### Crystals of three elements and their calculated volume per atom and density of states near the Fermi level

For 8 crystals of three elements, I computed the volume per atom and density of states near the Fermi level with Quantum ESPRESSO at the PBE level, and the results are collected in the following table.

```
crystal         volume per atom (Å³)  DOS within 0.2 eV of the Fermi level (states/eV per atom)
TiWO4 (I-4m2)                 11.172                                                        0.3
TiGaSb (Fdd2)                 18.810                                                        0.4
ScTaC2 (R-3m)                 11.740                                                        0.1
Nb4PBr (P4mm)                 20.331                                                        0.7
In2AsN (P3m1)                 22.164                                                        0.2
ZrAgS2 (R3m)                  19.627                                                        0.4
TiVCu2 (Pmm2)                 13.482                                                        0.8
SnPbBi2 (P3m1)                38.629                                                        0.3
```

- SnPbBi2 has the largest volume per atom in the table, at 38.629 Å³, while TiWO4 has the smallest, at 11.172 Å³.
- The density of states near the Fermi level does not follow the volume per atom in any evident way here.
- Taking the 3 crystals that contain titanium as a group, I obtain a mean volume per atom of 14.488 Å³, against 22.498 Å³ for all other entries.